Each of the 9 point defects in crystals that contain platinum below is given with its defect formation energy and density of states near the Fermi level. These were calculated with PBE in VASP 6.6.1.

\begin{tabular}{lrrrr}
\hline
crystal & crystal structure & defect & defect formation energy (eV) & DOS within 0.4 eV of the Fermi level (states/eV per atom) \\
\hline
Al2PtIr & P4/mmm & Al vacancy, cell of 31 atoms & 1.8 & 0.231 \\
CuPt3 & Cu3Au type & Cu-on-Pt antisite, cell of 32 atoms & 0.6 & 0.889 \\
NiPtIr2Si4 & Pm & Ir-on-Pt antisite, cell of 32 atoms & 0.0 & 0.246 \\
MnPtSb & half-Heusler & Sb-on-Mn antisite, cell of 24 atoms & 0.8 & 0.302 \\
Ti3Pt & Pm-3n & Pt-on-Ti antisite, cell of 32 atoms & 1.2 & 1.093 \\
Y2ZnPt & P4/mmm & Zn vacancy, cell of 31 atoms & 1.2 & 0.665 \\
Be12Pt & I4/mmm & Be vacancy (site 2 of 3), cell of 51 atoms & 0.1 & 0.149 \\
Fe6NiPt & Fm-3m & Fe-on-Ni antisite, cell of 32 atoms & 0.4 & 1.135 \\
Al4CuPt & I422 & Al-on-Cu antisite, cell of 24 atoms & 0.4 & 0.369 \\
\hline
\end{tabular}

Of these crystals, the Fe-on-Ni antisite in Fe6NiPt has the highest density of states near the Fermi level, at 1.135 states/eV per atom. The Be vacancy in Be12Pt has the lowest density of states near the Fermi level, at 0.149 states/eV per atom. The density of states near the Fermi level and the defect formation energy show no clear relation here. Defect energies are for neutral defects. Atoms are taken from or given to the pure elements.